## Computed minimum direct gaps for crystals that contain nitrogen

Using PBEsol in SIESTA, we calculated the minimum direct gaps of 15 crystals that contain nitrogen, and the results are listed below. The structures used here had been relaxed beforehand with a different method, PBE. Unlike the other columns, the mean atomic mass comes straight from the formula rather than from the calculations.

```
crystal      structure  minimum direct gap (eV)  mean atomic mass (u)
BN            wurtzite                    8.297                  12.4
Si3C3N8             R3                    1.938                  16.6
Si2CN4            Aea2                    4.221                  17.7
ScAl3N4          P-43m                    3.566                  22.7
ZrSi4GeN8          R3m                    1.174                  27.7
Al3In2B3N8          Pm                    0.924                  28.4
YSc2Al2GaN6         C2                    1.735                  32.2
Ge2SiN4             Cc                    2.496                  32.8
SiGe5N8             Pm                    2.309                  35.9
HfSi2N4          I-42d                    3.201                  41.5
ScInN2            C2/m                    1.411                  46.9
Ga3P2N              Cc                    0.894                  47.5
YScInN3           Imm2                    1.442                  48.5
Ge3Sn3N8           P-6                    0.500                  49.0
ZrRuN2            R-3m                    0.621                  55.1
```

The largest minimum direct gap in the table belongs to BN (8.297 eV). The smallest minimum direct gap belongs to Ge3Sn3N8 (0.500 eV). In most cases, the crystals with a higher mean atomic mass show a smaller minimum direct gap. Exceptions exist. For HfSi2N4, the mean atomic mass is 41.5 u and the minimum direct gap 3.201 eV, for ZrSi4GeN8 they are 27.7 u and 1.174 eV, so the mean atomic mass of HfSi2N4 is higher while its minimum direct gap is larger.